Lattice parameter a, band gap and density of crystals with the rock-salt structure

This table holds calculated values for 9 crystals with the rock-salt structure. It gives their lattice parameter a, band gap and density. r2SCAN+D3(BJ) in the unnamed plane-wave code was used. Mean atomic mass is fixed by the formula. It is not an output of the calculations.

```
crystal  a (Å)  band gap (eV)  density (g/cm³)  mean atomic mass (u)
BiI       6.67           0.00            7.518                 167.9
LaSe      6.08           0.00            6.455                 108.9
TaC       4.45           0.00           14.558                  96.5
InS       5.61           0.00            5.536                  73.4
SrO       5.14           3.79            5.070                  51.8
MgSe      5.43           2.51            4.274                  51.6
ZnO       4.25           1.62            7.034                  40.7
ScN       4.48           0.31            4.354                  29.5
CaO       4.77           4.20            3.425                  28.0
```

The largest value of the density is 14.558 g/cm³, for TaC. The smallest is 3.425 g/cm³, for CaO. The density and the band gap tend to move in opposite directions. A higher density mostly goes with a smaller band gap. Compare ZnO and InS. ZnO has a higher density, 7.034 g/cm³ against 5.536 g/cm³. Yet its band gap is larger, 1.62 eV against 0.00 eV. MgSe and ScN have nearly the same density, 4.274 g/cm³ and 4.354 g/cm³. Their band gap differs clearly: 2.51 eV against 0.31 eV.